Distance to the site's neighbours and change in volume per atom for a set of point defects in crystals that contain tin

For 10 point defects in crystals that contain tin, the table gives distance to the site's neighbours and change in volume per atom as calculated with GFN1-xTB in tblite.

| crystal | crystal structure | defect | mean distance to neighbours (Å) | change in volume (%) |
|---|---|---|---|---|
| Ge3Sn2 | Cm | 25% In | 2.7768 | −3.41 |
| Si5Sn | I-4m2 | Sb-doped, cell of 30 atoms | 2.6148 | −0.68 |
| Si2Sn | P3m1 | 12.5% Sb | 2.6070 | −0.94 |
| SiGe3Sn2 | P3m1 | As-doped, cell of 24 atoms | 2.5952 | −0.24 |
| Sn | diamond | 12.5% Al | 2.5570 | −8.12 |
| Ge7Sn | Pmm2 | Ga-doped, cell of 32 atoms | 2.5402 | −0.34 |
| Ge7SnC4 | P3m1 | 8.33% P | 2.4974 | 3.37 |
| Si3Sn | R3m | 25% As | 2.4969 | −2.72 |
| Ge3Sn | R3m | 16.7% P | 2.4573 | −2.09 |
| Si3Ge6Sn | Cm | P-doped, cell of 30 atoms | 2.4299 | −0.78 |

Across this table, change in volume per atom and distance to the site's neighbours are not clearly related. Similar distance to the site's neighbours does not mean similar change in volume per atom: Ge7SnC4 with 8.33% P and Si3Sn with 25% As have 2.4974 Å and 2.4969 Å, but 3.37 % and −2.72 %.